## The effective electron mass and band gap of crystals that contain tin

The table below lists the effective electron mass and band gap of 7 crystals that contain tin, calculated with vdW-DF in SIESTA. All crystal structures had first been relaxed with PBE+D3(BJ), and the calculations were then carried out on those structures.

| crystal | structure | electron mass (mₑ) | band gap (eV) |
|---|---|---|---|
| MgSnO3 | P4mm | 0.2 | 1.4 |
| MgSn3O4 | Amm2 | 0.3 | 1.0 |
| ZnSn5O6 | Cm | 0.3 | 0.9 |
| MgSn5O6 | Cm | 0.3 | 0.9 |
| ZnSn5O6 | Pmm2 | 0.4 | 0.4 |
| CdSn5O6 | Cm | 0.4 | 0.5 |
| ZrSnSeS3 | P3m1 | 0.4 | 0.5 |

We can see a general tendency here: where the band gap is larger, the effective electron mass is mostly smaller. Averaging over the 3 crystals that contain magnesium, we obtain a band gap of 1.1 eV, whereas the rest of the table gives 0.6 eV.